Computed lattice parameter a, minimum direct gap and density for crystals of space group P2/m that contain nitrogen

I calculated the lattice parameter a, minimum direct gap and density of 13 crystals of space group P2/m that contain nitrogen with PBEsol, using VASP 6.6.1, and collect the results in the table below.

```
crystal       a (Å)  minimum direct gap (eV)  density (g/cm³)
YGa2InN4       5.44                    0.284            7.265
Sc2AlIn3N6     5.53                    1.204            6.565
Y5InN6         5.92                    0.557            6.341
ScAlGaInN4     5.33                    1.081            6.243
Y6ScGaN8       5.86                    0.234            5.914
Y6ScBN8        5.94                    0.183            5.589
YAl2GaN4       5.23                    1.378            5.497
YSc2GaN4       5.55                    0.401            5.413
Y3Sc2AlN6      5.67                    0.146            5.251
Sc4Al2GaInN8   5.39                    0.773            5.229
Y3Sc2BN6       5.82                    0.179            5.053
GaInB2N4       5.19                    2.216            4.862
YScAl2N4       5.32                    0.592            4.802
```

On the whole, the lattice parameter a falls as the minimum direct gap rises: where the minimum direct gap is larger, the lattice parameter a is mostly smaller. An exception is Sc2AlIn3N6: its minimum direct gap of 1.204 eV is larger than that of YScAl2N4 (0.592 eV), but its lattice parameter a is larger, 5.53 Å compared with 5.32 Å. I also find the opposite behaviour for Y5InN6 and Y3Sc2AlN6, where the larger minimum direct gap belongs to Y5InN6 (0.557 eV, compared with 0.146 eV for Y3Sc2AlN6) but the lattice parameter a of Y5InN6, 5.92 Å, is larger than the 5.67 Å obtained for Y3Sc2AlN6.